For 7 crystals that contain barium, the mean nearest-neighbour distance and density were calculated with PET-OMat-S using UPET 0.3.1. The results are given below. The mean atomic mass is not a calculated result but follows from the formula.

<table>
<tr><th>crystal</th><th>structure</th><th>mean atomic mass (u)</th><th>mean nearest-neighbour distance (Å)</th><th>density (g/cm³)</th></tr>
<tr><td>Ba6Ni5O15</td><td>R32</td><td>52</td><td>2.06</td><td>6.03</td></tr>
<tr><td>BaTi2PbO6</td><td>Amm2</td><td>54</td><td>2.03</td><td>6.68</td></tr>
<tr><td>BaSrHfTiO6</td><td>F-43m</td><td>55</td><td>2.18</td><td>6.70</td></tr>
<tr><td>Ba2ZnWO6</td><td>Fm-3m</td><td>62</td><td>2.17</td><td>7.32</td></tr>
<tr><td>BaSi2</td><td>P4_332</td><td>64</td><td>2.78</td><td>4.14</td></tr>
<tr><td>BaLiAs</td><td>P-6m2</td><td>73</td><td>2.92</td><td>4.39</td></tr>
<tr><td>BaBiO3</td><td>cubic perovskite</td><td>79</td><td>2.40</td><td>7.54</td></tr>
</table>

BaLiAs shows the largest mean nearest-neighbour distance, 2.92 Å, while BaTi2PbO6 shows the smallest mean nearest-neighbour distance, 2.03 Å. In most cases, a higher mean atomic mass goes with a larger mean nearest-neighbour distance. The tendency does not hold for BaTi2PbO6 and Ba6Ni5O15. Although BaTi2PbO6 has the higher mean atomic mass, 54 u compared with 52 u, its mean nearest-neighbour distance of 2.03 Å is smaller than the 2.06 Å of Ba6Ni5O15.